Using SIESTA at the AM05 level, we computed the minimum optical phonon frequency, maximum zone-centre phonon frequency without LO shift and mean nearest-neighbour distance of 11 crystals of space group P-4m2. The table collects these results. The mean atomic mass in the table is not a result of the calculations. It follows from the formula alone.

```
crystal,min. optical phonon at Γ (cm⁻¹),"max. phonon at Γ, no LO shift (cm⁻¹)",mean nearest-neighbour distance (Å),mean atomic mass (u)
Ga2BiAs,46.66,226.1,2.5816,106
ZnCdTe2,49.07,176.3,2.7222,108
Al4AsP3,93.75,460.7,2.3947,34
In2SbP,49.30,274.4,2.6644,96
Rb3K3Cu2O2,33.41,282.1,2.9038,53
KMgScN2,55.04,507.5,2.3032,27
GaInSb2,46.01,199.5,2.7273,107
In4AsP3,51.32,323.2,2.5794,78
YGaAs2,44.27,225.1,2.5826,77
CdZnS2,62.77,304.7,2.4057,60
NaAgHgTe2,26.77,193.4,2.8725,117
```

The minimum optical phonon frequency ranges from 26.77 cm⁻¹ for NaAgHgTe2 to 93.75 cm⁻¹ for Al4AsP3. Crystals with a larger mean nearest-neighbour distance mostly have a lower minimum optical phonon frequency, although this is a tendency rather than a strict rule. A counterexample is found in ZnCdTe2 and YGaAs2: 2.7222 Å against 2.5826 Å in mean nearest-neighbour distance, so ZnCdTe2 has the larger mean nearest-neighbour distance, but 49.07 cm⁻¹ against 44.27 cm⁻¹ in minimum optical phonon frequency, so its minimum optical phonon frequency is higher.